**Computed values of formation energy, density and mean nearest-neighbour distance for crystals of space group I4/mcm**

The following table gives the calculated formation energy, density and mean nearest-neighbour distance of 9 crystals of space group I4/mcm. The calculations were carried out with PBEsol in VASP 6.6.1. It should be borne in mind that the mean atomic mass is determined by the chemical formula alone and was not calculated.

```
crystal  formation energy (eV/atom)  mean atomic mass (u)  density (g/cm³)  mean nearest-neighbour distance (Å)
InSbTe2                        0.00                122.94             6.81                               3.0928
MnSn2                         -0.06                 97.45             8.63                               2.7336
GeS2                          -0.07                 45.58             4.08                               2.3203
GaInS3                        -0.19                 56.14             4.72                               2.4437
Ti2Fe                         -0.22                 50.53             5.83                               2.4845
Cr2B                          -0.42                 38.27             6.97                               2.1543
Ti2Ir                         -0.56                 95.98             9.68                               2.6162
CsPbBr3                       -1.42                115.96             4.91                               3.1057
SrSbNO2                       -1.45                 51.08             6.50                               2.1407
```

The mean nearest-neighbour distance ranges from 2.1407 Å for SrSbNO2 to 3.1057 Å for CsPbBr3. Crystals with a larger mean nearest-neighbour distance tend to have a higher mean atomic mass as well. An exception is provided by GeS2 and SrSbNO2. The mean nearest-neighbour distance is larger for GeS2, at 2.3203 Å compared with 2.1407 Å, yet the mean atomic mass of GeS2 is lower, at 45.58 u compared with 51.08 u.